I ran MACE-MPA-0 calculations in MACE for 15 crystals of three elements and collected their volume per atom, maximum zone-centre phonon frequency without LO shift and density in the table below.

| crystal | structure | volume per atom (Å³) | max. phonon at Γ, no LO shift (cm⁻¹) | density (g/cm³) |
|---|---|---|---|---|
| HfSnS4 | I-4 | 32.2 | 378.46 | 3.66 |
| ZrSnO4 | Cmmm | 13.0 | 711.36 | 5.81 |
| GePb2O6 | C2 | 13.8 | 685.45 | 7.79 |
| Co2Si2Ge | I4/mmm | 14.0 | 406.42 | 5.86 |
| MoTe3O12 | Pmmm | 14.1 | 843.93 | 4.95 |
| CrMoN2 | Pmm2 | 9.1 | 536.37 | 8.03 |
| Zn3SeS2 | I-4m2 | 21.3 | 296.86 | 4.40 |
| LaNO4 | I4_1/amd | 12.7 | 800.95 | 4.73 |
| Ta2ZnO6 | P4_2/mnm | 11.9 | 853.73 | 8.12 |
| LiCuH2 | P6_3/mmc | 7.6 | 1115.73 | 3.97 |
| Sc2Ge2Te5 | Cm | 29.8 | 181.34 | 5.41 |
| MgZn3O4 | Cm | 12.3 | 510.22 | 4.79 |
| Li4ZnP2 | R-3m | 18.1 | 397.21 | 2.03 |
| TaNb3P4 | C2 | 15.5 | 293.49 | 7.81 |
| Nb2FeRu | P4/mmm | 15.3 | 223.57 | 9.27 |

LiCuH2 has the highest maximum zone-centre phonon frequency without LO shift in the table, at 1115.73 cm⁻¹, and Sc2Ge2Te5 the lowest maximum zone-centre phonon frequency without LO shift, at 181.34 cm⁻¹. The data show an inverse link between volume per atom and maximum zone-centre phonon frequency without LO shift, although some crystals may not follow it. An example against the trend: MoTe3O12 has a larger volume per atom than MgZn3O4, 14.1 Å³ compared with 12.3 Å³, and still a higher maximum zone-centre phonon frequency without LO shift, 843.93 cm⁻¹ compared with 510.22 cm⁻¹. The same happens with HfSnS4 and Nb2FeRu. Although HfSnS4 has the larger volume per atom (32.2 Å³ versus 15.3 Å³), its maximum zone-centre phonon frequency without LO shift is higher: 378.46 cm⁻¹ against 223.57 cm⁻¹ for Nb2FeRu. Mean maximum zone-centre phonon frequency without LO shift: 734.27 cm⁻¹ for the 6 crystals that contain oxygen, 425.49 cm⁻¹ for the others. The volume per atom of Co2Si2Ge, 14.0 Å³, is close to that of MoTe3O12, 14.1 Å³. Their maximum zone-centre phonon frequencies without LO shift are not close: 406.42 cm⁻¹ for Co2Si2Ge and 843.93 cm⁻¹ for MoTe3O12.